Calculated density and mean nearest-neighbour distance of 10 crystals of space group Cm (LDA, GPAW). The calculations leave open whether every crystal here can be made. Some exist only on paper.

| crystal | density (g/cm³) | mean nearest-neighbour distance (Å) |
|---|---|---|
| Pt2TeSeS2 | 9.6 | 2.447 |
| Cd4Se3S | 5.7 | 2.545 |
| AlGa2InSb4 | 5.5 | 2.636 |
| Ge9Sn | 5.5 | 2.452 |
| AlGa2In2BAs6 | 5.4 | 2.341 |
| AlGa2In2As5 | 5.3 | 2.470 |
| Al2In3BAs6 | 5.2 | 2.317 |
| Ga4SbAsP2 | 5.0 | 2.402 |
| GaAlN2 | 4.8 | 1.898 |
| AlBP2 | 2.7 | 2.060 |

The mean nearest-neighbour distance ranges from 1.898 Å for GaAlN2 to 2.636 Å for AlGa2InSb4. A larger mean nearest-neighbour distance tends to go with a higher density, with some exceptions. The trend does not hold for AlGa2InSb4 and Pt2TeSeS2. AlGa2InSb4 has the larger mean nearest-neighbour distance, 2.636 Å against 2.447 Å, but its density is lower, 5.5 g/cm³ against 9.6 g/cm³. With mean nearest-neighbour distance values of 2.447 Å and 2.452 Å, Pt2TeSeS2 and Ge9Sn are close, yet their density differs clearly: 9.6 g/cm³ against 5.5 g/cm³.